Below are WC results for 9 crystals of three elements. The calculations were run in FLEUR MaX-R8.1 and give the minimum direct gap and effective electron mass of each crystal. The geometries used here come from an earlier relaxation with PBEsol.

| crystal | minimum direct gap (eV) | electron mass (mₑ) |
|---|---|---|
| HfSiC2 (P6_3mc) | 1.00 | 0.30 |
| RbInSe2 (R-3m) | 1.24 | 0.13 |
| RbInTe2 (I4/mcm) | 1.29 | 0.28 |
| SrHfS3 (P3m1) | 1.61 | 0.78 |
| Li4NCl (R-3m) | 1.90 | 0.42 |
| Ca2PCl (P3m1) | 2.05 | 0.76 |
| Sr2RuH6 (Fm-3m) | 2.21 | 0.70 |
| Rb2SnCl6 (Fm-3m) | 2.45 | 0.49 |
| LaScO3 (P2/m) | 3.05 | 1.29 |

The minimum direct gap generally increases with the effective electron mass. This holds for most, though not necessarily all, of the crystals. The trend does not hold for SrHfS3 and Rb2SnCl6. SrHfS3 has a larger effective electron mass than Rb2SnCl6 (0.78 mₑ and 0.49 mₑ). Its minimum direct gap of 1.61 eV is still smaller than the 2.45 eV of Rb2SnCl6. Of all crystals listed, LaScO3 has the largest effective electron mass (1.29 mₑ). RbInSe2 has the smallest effective electron mass (0.13 mₑ).